# Elemental crystals: computed Drude plasma energy, product of resistivity and mean free path, mean nearest-neighbour distance and entropy at 298 K

The table lists the Drude plasma energy, product of resistivity and mean free path, mean nearest-neighbour distance and entropy at 298 K of 6 elemental crystals, which we calculate with LDA in VASP.

```
crystal	structure	Drude plasma energy (eV)	resistivity × mean free path (×10⁻¹⁶ Ω m²)	mean nearest-neighbour distance (Å)	entropy at 298 K (J/(K·mol of atoms))
Cu	fcc	9.319	6.4	2.49	30.72
Ru	hcp	9.069	4.5	2.62	27.21
Rh	fcc	10.435	3.2	2.66	30.35
W	bcc	8.098	7.4	2.72	33.18
Ag	fcc	9.369	8.2	2.83	40.12
Au	fcc	9.030	8.2	2.87	47.11
```

Among the crystals, Au reaches the highest entropy at 298 K with 47.11 J/(K·mol of atoms), while Ru shows the lowest entropy at 298 K with 27.21 J/(K·mol of atoms). In most cases a higher entropy at 298 K comes with a larger product of resistivity and mean free path. A case that does not fit is the comparison of Rh (entropy at 298 K 30.35 J/(K·mol of atoms), product of resistivity and mean free path 3.2 ×10⁻¹⁶ Ω m²) with Ru (entropy at 298 K 27.21 J/(K·mol of atoms), product of resistivity and mean free path 4.5 ×10⁻¹⁶ Ω m²), where the higher entropy at 298 K is accompanied by a smaller product of resistivity and mean free path. Cu and Rh have nearly the same entropy at 298 K (30.72 J/(K·mol of atoms) and 30.35 J/(K·mol of atoms)), but clearly different values of the product of resistivity and mean free path (6.4 ×10⁻¹⁶ Ω m² and 3.2 ×10⁻¹⁶ Ω m²).